# Computed values of elastic constant C13, Young's modulus and Debye temperature for crystals that contain zirconium

I used MACE 0.3.16 with MACE-MPA-0 to calculate the elastic constant C13, Young's modulus and Debye temperature for 11 crystals that contain zirconium. The table gives the values I obtained.

```json
[
  {"crystal": "ZrO2 (I4_1/amd)", "C13 (GPa)": 115, "Young's modulus (GPa)": 82.39, "elastic Debye temperature (K)": 347},
  {"crystal": "ZrHfN2O (I4mm)", "C13 (GPa)": 101, "Young's modulus (GPa)": 84.68, "elastic Debye temperature (K)": 294},
  {"crystal": "ZrVAl6 (P4/mmm)", "C13 (GPa)": 86, "Young's modulus (GPa)": 146.09, "elastic Debye temperature (K)": 500},
  {"crystal": "ZrCrRu2 (P4/mmm)", "C13 (GPa)": 154, "Young's modulus (GPa)": 174.16, "elastic Debye temperature (K)": 354},
  {"crystal": "ZrHfGe2O8 (I-4m2)", "C13 (GPa)": 138, "Young's modulus (GPa)": 203.36, "elastic Debye temperature (K)": 510},
  {"crystal": "Sr2ZrSnO6 (P4/m)", "C13 (GPa)": 87, "Young's modulus (GPa)": 208.81, "elastic Debye temperature (K)": 525},
  {"crystal": "Zr3HfV2N6 (P-3m1)", "C13 (GPa)": 151, "Young's modulus (GPa)": 280.51, "elastic Debye temperature (K)": 551},
  {"crystal": "Zr2VN3 (P-3m1)", "C13 (GPa)": 168, "Young's modulus (GPa)": 291.31, "elastic Debye temperature (K)": 603},
  {"crystal": "ZrHfN2 (P-6m2)", "C13 (GPa)": 132, "Young's modulus (GPa)": 375.06, "elastic Debye temperature (K)": 551},
  {"crystal": "Zr2Ti2CN3 (R-3m)", "C13 (GPa)": 172, "Young's modulus (GPa)": 381.44, "elastic Debye temperature (K)": 733},
  {"crystal": "ZrHf2C2N (P-3m1)", "C13 (GPa)": 139, "Young's modulus (GPa)": 450.43, "elastic Debye temperature (K)": 588}
]
```

Crystals with a higher Debye temperature mostly have a higher Young's modulus as well, though this is a tendency and not a strict rule. An example that breaks the pattern is ZrO2 compared with ZrHfN2O. Its Debye temperature (347 K) is higher than that of ZrHfN2O (294 K), and still its Young's modulus (82.39 GPa) is lower than the 84.68 GPa of ZrHfN2O. For the 4 crystals that contain oxygen, I got a mean Young's modulus of 144.81 GPa, compared with 299.86 GPa for all other crystals in the table. I found the highest Young's modulus for ZrHf2C2N, at 450.43 GPa, while the lowest belongs to ZrO2, at 82.39 GPa.